For 8 crystals of space group I4_1/a, the table gives volume per atom, density and formation energy. The values come from r2SCAN+D3(BJ) calculations that I run in the unnamed code.

| crystal | volume per atom (Å³) | density (g/cm³) | formation energy (eV/atom) |
|---|---|---|---|
| ScVO4 | 10.3 | 4.29 | -3.1444 |
| SiGeO4 | 10.9 | 4.17 | -2.2320 |
| YVO4 | 11.7 | 4.83 | -3.2982 |
| LuNbO4 | 11.8 | 7.81 | -3.4542 |
| LuSbO4 | 12.0 | 8.34 | -2.5952 |
| LuBiO4 | 12.6 | 9.86 | -2.2276 |
| SiGeS4 | 21.5 | 2.95 | -0.6195 |
| BaWS4 | 28.2 | 4.41 | -1.3006 |

Crystals with a higher formation energy mostly have a larger volume per atom as well, though not without exception. ScVO4 and LuNbO4 go against this: ScVO4 has the higher formation energy (-3.1444 eV/atom against -3.4542 eV/atom), yet its volume per atom is smaller, 10.3 Å³ against 11.8 Å³. Of all the crystals here, BaWS4 comes out with the largest volume per atom (28.2 Å³), while ScVO4 has the smallest (10.3 Å³).